## The formation energy, density and volume per atom of crystals of space group P3m1

I ran PET-OMAD-S calculations in UPET for 10 crystals of space group P3m1, and the table collects the resulting formation energy, density and volume per atom. I include the mean atomic mass for reference. It depends only on the formula.

```
crystal      mean atomic mass (u)  formation energy (eV/atom)  density (g/cm³)  volume per atom (Å³)
GePb4C                        152                      0.5653              9.5                  26.6
Si5Ge4Sn3C4                    52                      0.4578              5.0                  17.4
SiGe2Pb3                      132                      0.3317              7.1                  31.0
GaCu                           67                      0.0312              8.0                  13.9
ZrMoC2                         53                     -0.0328              6.6                  13.2
Al2In4Sb3P3                    81                     -0.1392              4.8                  28.0
GaIn5As6                       91                     -0.1989              5.5                  27.4
Ga3In2BN6                      44                     -0.2276              6.2                  11.8
Al5GaSb2As4                    62                     -0.2758              4.2                  24.9
Al6PN5                         22                     -1.1900              3.1                  11.7
```

The highest formation energy in the table belongs to GePb4C, at 0.5653 eV/atom, and the lowest to Al6PN5, at -1.1900 eV/atom. Crystals with a higher density mostly turn out to have a higher formation energy as well. The tendency does not hold for ZrMoC2 compared with Si5Ge4Sn3C4. Although the density of ZrMoC2 is higher (6.6 g/cm³ against 5.0 g/cm³), its formation energy, -0.0328 eV/atom, is lower than the 0.4578 eV/atom of Si5Ge4Sn3C4. If I separate the 3 crystals that contain germanium from the others, their mean formation energy comes to 0.4516 eV/atom, compared with -0.2904 eV/atom.